### Crystals of space group C2/m that contain sulfur, mean nearest-neighbour distance, effective hole mass and Poisson's ratio from calculation

We report calculated mean nearest-neighbour distance, effective hole mass and Poisson's ratio for 6 crystals of space group C2/m that contain sulfur. Calculations used PBE+D3(BJ) in the unnamed plane-wave code. The mean atomic masses listed are formula-based values, not calculation results.

| crystal | mean nearest-neighbour distance (Å) | hole mass (mₑ) | Poisson's ratio | mean atomic mass (u) |
|---|---|---|---|---|
| HfSn3Se2S6 | 2.589 | 0.389 | 0.245 | 73.74 |
| ZrHf2Se2S4 | 2.567 | 0.510 | 0.209 | 81.60 |
| InS | 2.553 | 0.316 | 0.269 | 73.44 |
| ZrPtS4 | 2.443 | 0.593 | 0.298 | 69.09 |
| HfPt3S8 | 2.410 | 0.961 | 0.254 | 85.02 |
| As2S3 | 2.382 | 0.409 | 0.191 | 49.20 |

The Poisson's ratio ranges from 0.191 for As2S3 to 0.298 for ZrPtS4. No correlation between effective hole mass and Poisson's ratio can be identified from these values.